Crystals of 5 elements, computed effective hole mass and band gap

The following table contains the effective hole mass and band gap of 12 crystals of 5 elements. All values are calculated, using RPBE in GPAW. All calculations start from geometries relaxed with PBEsol.

| crystal | hole mass (mₑ) | band gap (eV) |
|---|---|---|
| Al2GaIn3As3P3 (Cm) | 0.16 | 0.66 |
| Mg4Hf2SiGeN8 (P1) | 2.62 | 2.82 |
| Ge2Pb4TeSe4S (Amm2) | 0.19 | 0.60 |
| ScAlGa2In2N6 (Cm) | 1.19 | 1.43 |
| Mg2Pb4TeSe4S (Amm2) | 0.19 | 0.69 |
| AlGa2In3As3P3 (Cm) | 0.12 | 0.37 |
| Zn2CdHgTe2Se2 (Pm) | 0.12 | 0.39 |
| ScAlGa4In2Se12 (P1) | 0.82 | 0.73 |
| Al5Ga2InAs6P2 (Pm) | 0.33 | 1.37 |
| Al5Ga2InSb2As6 (Pm) | 0.30 | 0.73 |
| YAl2Ga4InN8 (Cm) | 2.26 | 1.76 |
| Cd2Ag2AsPO8 (Amm2) | 1.99 | 0.62 |

Crystals with a larger band gap tend to have a larger effective hole mass as well. Al5Ga2InSb2As6 and Cd2Ag2AsPO8 run against this tendency. Al5Ga2InSb2As6 has the larger band gap of the two (0.73 eV against 0.62 eV), yet its effective hole mass is smaller (0.30 mₑ against 1.99 mₑ).

The 3 crystals that contain nitrogen have a mean band gap of 2.00 eV, the remaining ones a mean of 0.68 eV. Mg4Hf2SiGeN8 shows the largest band gap, 2.82 eV, whereas AlGa2In3As3P3 shows the smallest, 0.37 eV. The band gaps from RPBE should be read with the usual reservation that they are typically smaller than those measured.